### Crystals of space group Immm: longitudinal speed of sound, bulk modulus, Poisson's ratio and volume per atom

We calculated longitudinal speed of sound, bulk modulus, Poisson's ratio and volume per atom for 9 crystals of space group Immm. The runs used MACE-MPA-0 in MACE. Results are in the table.

| crystal | longitudinal speed of sound (km/s) | bulk modulus (GPa) | Poisson's ratio | volume per atom (Å³) |
|---|---|---|---|---|
| LuY2N3 | 6.520 | 158.5 | 0.19 | 14.381 |
| Sc2AlSi2 | 7.593 | 98.8 | 0.22 | 17.536 |
| HfSi2GeO8 | 8.197 | 236.9 | 0.25 | 9.545 |
| Sc2TaNbO8 | 7.282 | 179.8 | 0.29 | 12.236 |
| Lu2TaNbO8 | 5.992 | 177.5 | 0.30 | 13.026 |
| CdPb2Se2S | 3.206 | 47.1 | 0.31 | 27.177 |
| Li2PtO2 | 4.675 | 100.7 | 0.31 | 10.933 |
| Co3Ni2Si10 | 7.548 | 188.2 | 0.34 | 13.100 |
| KNi2Sb2P2 | 3.688 | 44.4 | 0.34 | 22.955 |

In most cases, a higher bulk modulus goes with a smaller volume per atom. Compare Co3Ni2Si10 and Li2PtO2. Bulk modulus: 188.2 GPa and 100.7 GPa. Volume per atom: 13.100 Å³ and 10.933 Å³. So Co3Ni2Si10 has the higher bulk modulus but the larger volume per atom. CdPb2Se2S has the largest volume per atom in the table, at 27.177 Å³. HfSi2GeO8 has the smallest, at 9.545 Å³.